Formation energy, mean nearest-neighbour distance and density for a set of crystals of three elements

This table lists the formation energy, mean nearest-neighbour distance and density of 9 crystals of three elements, which I calculated with PBEsol in VASP 6.6.1. The mean atomic mass follows from the chemical formula alone, so it is not a computed result.

```
crystal	formation energy (eV/atom)	mean atomic mass (u)	mean nearest-neighbour distance (Å)	density (g/cm³)
CuAu2Sn3 (R-3c)	-0.160	136	2.685	10.6
MgPbN2 (R-3m)	0.106	65	2.302	8.7
CaRu4Sb12 (Im-3)	-0.297	112	2.661	7.9
Ti2SnO (Cmmm)	-1.298	58	2.193	6.2
Ca2Pd2Ge (Fdd2)	-0.785	73	2.696	5.8
TaAsO5 (C2/c)	-2.083	48	1.764	5.8
Mg2CdO3 (P-3m1)	-2.197	35	2.157	5.5
LiNbO3 (C2/c)	-2.634	30	1.941	4.1
MgSc2C2 (P-3m1)	-0.174	28	2.345	3.5
```

I find the highest density for CuAu2Sn3 (10.6 g/cm³) and the lowest density for MgSc2C2 (3.5 g/cm³). On the whole, a higher density goes with a higher mean atomic mass in this table. Ti2SnO has a higher density than Ca2Pd2Ge (6.2 g/cm³ against 5.8 g/cm³), yet its mean atomic mass is lower (58 u against 73 u). Its atoms taking up more room (21.0 Å³ per atom against 15.3 Å³ for Ti2SnO) is what makes Ca2Pd2Ge the less dense crystal, even with its heavier atoms. Density is simply the mean atomic mass divided by the volume per atom.